## Results for single layers: band gap and ionisation energy

The table below lists the band gap and ionisation energy of 7 single layers. I calculated all values with PBEsol+D3 in GPAW 26.7.0.

| crystal | band gap (eV) | ionisation energy (eV) |
|---|---|---|
| ZnO | 0.718 | 4.2 |
| GaInSeS | 1.392 | 5.8 |
| InTe | 1.708 | 5.5 |
| InS | 1.928 | 6.4 |
| CdI2 | 2.393 | 6.2 |
| CdCl2 | 4.013 | 7.9 |
| BN | 4.645 | 5.9 |

The band gap is largest for BN, with 4.645 eV, and smallest for ZnO, with 0.718 eV. In most cases, the crystal with the higher ionisation energy also has the larger band gap. Not every pair follows this. For InS the ionisation energy is 6.4 eV and for BN it is 5.9 eV, so InS has the higher ionisation energy, yet the band gap of InS, 1.928 eV, is smaller than that of BN, 4.645 eV. I average the band gap separately: 1.676 eV for the 3 crystals that contain indium, and 2.942 eV for the rest.